# Table of formation energy, density and shear modulus for crystals of four elements

This table covers 6 crystals of four elements. For each crystal it gives the formation energy, density and shear modulus. The values come from calculations with PBEsol, run in the unnamed plane-wave code.

| crystal | structure | formation energy (eV/atom) | density (g/cm³) | shear modulus (GPa) |
|---|---|---|---|---|
| Al3CoNiPt | P4mm | -0.733 | 8.77 | 75 |
| Zr2NiPtGe2 | P-4m2 | -0.921 | 9.01 | 74 |
| CuAgIrRu | P4mm | 0.158 | 13.87 | 106 |
| AlGaAg2S4 | Aem2 | -0.590 | 4.36 | 20 |
| Zn5CdTe3Se3 | P31m | -0.503 | 5.64 | 23 |
| Ta2WCN2 | P-6m2 | -0.757 | 15.27 | 217 |

- No crystal in the table has a shear modulus above that of Ta2WCN2, which is 217 GPa. None has a shear modulus below that of AlGaAg2S4, which is 20 GPa.
- In most cases, the crystal with the higher density also has the higher shear modulus.
- Zr2NiPtGe2 and Al3CoNiPt form an exception. Zr2NiPtGe2 has the higher density of the two, with 9.01 g/cm³ against 8.77 g/cm³. Its shear modulus, however, is lower, with 74 GPa against 75 GPa.